The following table holds calculated values of the maximum zone-centre phonon frequency without LO shift, minimum optical phonon frequency and lattice parameter a for 7 crystals of space group Pm-3m that contain silicon. The calculations were done with PBEsol in the unnamed code.

| crystal | max. phonon at Γ, no LO shift (cm⁻¹) | min. optical phonon at Γ (cm⁻¹) | a (Å) |
|---|---|---|---|
| TiPd3Si8 | 379.45 | -110 | 5.80 |
| Pd3PtSi8 | 378.66 | 67 | 5.75 |
| Pd3RuSi8 | 383.35 | 102 | 5.70 |
| NiPd3Si8 | 375.25 | 78 | 5.67 |
| CoPd3Si8 | 395.94 | 103 | 5.62 |
| Hf3SiN4 | 523.86 | -393 | 4.49 |
| NbSi3N4 | 541.25 | -322 | 4.28 |

The lattice parameter a is largest for TiPd3Si8 (5.80 Å) and smallest for NbSi3N4 (4.28 Å). A tendency can be seen for the lattice parameter a to be smaller where the maximum zone-centre phonon frequency without LO shift is higher. Against this tendency, TiPd3Si8 has a higher maximum zone-centre phonon frequency without LO shift than NiPd3Si8 (379.45 cm⁻¹ against 375.25 cm⁻¹) and still a larger lattice parameter a (5.80 Å against 5.67 Å). In the phonon table, imaginary frequencies have been written as negative values. When one of these is found, the structure cannot be regarded as stable in its present form.